This table gives the density of states near the Fermi level and work function of 17 films with (001) faces, as obtained from PBEsol calculations carried out in GPAW. The geometries entering these calculations come from a prior relaxation with PBE.

\begin{tabular}{lrrrr}
\hline
crystal & crystal structure & film & DOS within 0.2 eV of the Fermi level (states/eV per atom) & work function (eV) \\
\hline
Co(001) & fcc & 19.4 Å & 1.18 & 4.8 \\
TiNbMo2(001) & – & 10 Å, Nb at the surface & 1.15 & 3.8 \\
TiSi(001) & Pnma & 7.5 Å & 1.06 & 4.1 \\
TiGe2(001) & Fddd & 6.6 Å & 1.03 & 4.1 \\
Ta2NbGe6(001) & C222 & 6.8 Å & 0.95 & 4.4 \\
ZrTe(001) & Pnma & 10.5 Å & 0.91 & 3.8 \\
PdSn4(001) & Ccce & 9.8 Å & 0.64 & 4.4 \\
Te(001) & Pm-3m & 19.2 Å & 0.61 & 4.7 \\
Nb2VCN2(001) & I4/mmm & 13.4 Å & 0.56 & 3.3 \\
BaCaSi2(001) & – & 8 Å, Ba at the surface & 0.52 & 2.1 \\
HfN(001) & rock salt & 4.5 Å & 0.49 & 2.9 \\
HfP(001) & rock salt & 13.1 Å & 0.48 & 3.8 \\
Ga3In3Bi4As2(001) & – & 15 Å, As at the surface & 0.38 & 5.1 \\
PdSi(001) & P2\_13 & 9.8 Å & 0.38 & 4.7 \\
Ta2NbC3(001) & I4/mmm & 20.2 Å & 0.31 & 3.9 \\
SnTeS(001) & F-43m & 16.9 Å & 0.28 & 5.1 \\
CuS(001) & Cmcm & 13.7 Å & 0.23 & 3.2 \\
\hline
\end{tabular}

No clear trend links the density of states near the Fermi level to the work function in this table. For the 3 crystals that contain titanium, the mean density of states near the Fermi level comes to 1.08 states/eV per atom. The other crystals give a mean of 0.57 states/eV per atom.